### Calculated values: ionisation energy, electron affinity and minimum direct gap of films with (110) faces

This table covers 6 films with (110) faces. Their ionisation energy, electron affinity and minimum direct gap were obtained from calculations with vdW-DF-C09 in SIESTA 5.4.2. The calculations start from structures that had already been relaxed with PBE.

```
crystal,crystal structure,film,ionisation energy (eV),electron affinity (eV),minimum direct gap (eV)
BP(110),zinc blende,6.4 Å,5.71,5.07,1.51
B7As2P5(110),–,"11 Å, As at the surface",5.34,4.92,1.41
AlAs(110),zinc blende,8.1 Å,5.33,4.14,1.72
B7P5N2(110),–,"11 Å, N at the surface",5.10,4.72,0.85
Si2GeC(110),Pmn2_1,12.7 Å,4.68,4.47,0.22
YN(110),rock salt,10.4 Å,2.66,2.14,0.58
```

On the whole, the electron affinity increases with the ionisation energy, though the trend admits exceptions. AlAs(110) has a higher ionisation energy than B7P5N2(110) (5.33 eV against 5.10 eV), yet its electron affinity is smaller, at 4.14 eV against 4.72 eV. Among the crystals listed, BP(110) has the highest ionisation energy, at 5.71 eV, and YN(110) the lowest ionisation energy, at 2.66 eV.